Listed below are the formation energy, minimum direct gap and volume per atom of 7 crystals of two elements. The numbers come from calculations with PBEsol as the method and Quantum ESPRESSO as the code.

| crystal | structure | formation energy (eV/atom) | minimum direct gap (eV) | volume per atom (Å³) |
|---|---|---|---|---|
| AlSb | wurtzite | -0.119 | 0.97 | 29.1 |
| SiSe2 | I-42d | -0.406 | 2.33 | 25.4 |
| Mg3As2 | Pn-3m | -0.440 | 0.70 | 23.4 |
| SiGe7 | C2/m | 0.010 | 0.19 | 22.4 |
| La2O3 | P6/mmm | -3.228 | 1.95 | 22.3 |
| Li2O | rutile | -1.820 | 3.50 | 9.4 |
| BN | NiAs type | 0.319 | 5.28 | 5.4 |

Of all crystals in the table, BN has the highest formation energy, at 0.319 eV/atom, and La2O3 the lowest, at -3.228 eV/atom. The volume per atom and the formation energy show no clear relation in this table. SiGe7 and La2O3 have nearly the same volume per atom, 22.4 Å³ and 22.3 Å³, but clearly different formation energy: 0.010 eV/atom against -3.228 eV/atom.